**Crystals of space group Fm-3m that contain oxygen: longitudinal speed of sound, elastic constant C12 and lattice parameter a**

The table lists 20 crystals of space group Fm-3m that contain oxygen with their longitudinal speed of sound, elastic constant C12 and lattice parameter a. All values were calculated with SevenNet-0 in SevenNet.

```
crystal,longitudinal speed of sound (km/s),C12 (GPa),a (Å)
CaV2O6,9.1,98.53,7.52
Sr2CuAsO6,5.7,99.76,7.78
BaCaSn2O6,6.4,79.82,8.26
HfTiPb2O6,5.2,109.78,8.12
Ca6ZrO8,7.2,61.98,9.64
NaLaTi2O6,7.8,105.35,7.80
ScPb2SbO6,5.5,90.61,8.19
SrTi2PbO6,6.6,105.98,7.92
Ca6SnPbO2,4.5,34.90,9.72
BaCaHf2O6,6.4,85.25,8.31
Ca2TiRuO6,7.6,114.59,7.82
TiSnPb2O6,5.5,109.08,8.10
Ba2TaAlO6,6.0,124.29,8.06
Ca6TiO8,7.6,62.75,9.51
Ba2TiTaO6,6.0,105.24,8.19
CaNb2O6,8.6,74.46,7.99
Ba2ZrTaO6,5.9,85.55,8.39
Ca2MgSO6,8.4,115.40,7.47
TiTaPb2O6,5.4,116.30,8.08
Ba6SnPbO2,3.3,32.72,11.08
```

The table shows a trend. When the lattice parameter a is larger, the elastic constant C12 is mostly lower. CaV2O6 and TiTaPb2O6 are a counterexample. With 8.08 Å against 7.52 Å, TiTaPb2O6 has the larger lattice parameter a. But its elastic constant C12 is higher: 116.30 GPa, against 98.53 GPa for CaV2O6. Ba2TiTaO6 and CaNb2O6 also break the trend. The lattice parameter a of Ba2TiTaO6 is larger, at 8.19 Å against 7.99 Å. But the elastic constant C12 of Ba2TiTaO6 is higher, at 105.24 GPa against 74.46 GPa. Ba2TaAlO6 has the highest elastic constant C12 in the table, 124.29 GPa. Ba6SnPbO2 has the lowest, 32.72 GPa. CaNb2O6 and TiTaPb2O6 are close in lattice parameter a, with 7.99 Å and 8.08 Å. In elastic constant C12 they are far apart, at 74.46 GPa and 116.30 GPa.